Computed density of states near the Fermi level and mean nearest-neighbour distance for crystals that contain vanadium

The table below lists the density of states near the Fermi level and mean nearest-neighbour distance of 7 crystals that contain vanadium, all calculated with r2SCAN in VASP.

| crystal | structure | DOS within 0.2 eV of the Fermi level (states/eV per atom) | mean nearest-neighbour distance (Å) |
|---|---|---|---|
| VO | Pm-3m | 0.6 | 1.949 |
| Nb3VC2N2 | R3m | 0.5 | 2.170 |
| TaV2MoO6 | R3 | 0.4 | 2.014 |
| V2RuW | Heusler | 0.4 | 2.624 |
| VPt4Ge | P-6m2 | 0.8 | 2.574 |
| V3Ga | Pm-3n | 1.7 | 2.450 |
| TiVCN | P4/mmm | 0.5 | 2.089 |

In this table, mean nearest-neighbour distance and density of states near the Fermi level show no clear relation to each other. Of all entries, V2RuW has the largest mean nearest-neighbour distance at 2.624 Å, and VO has the smallest mean nearest-neighbour distance at 1.949 Å.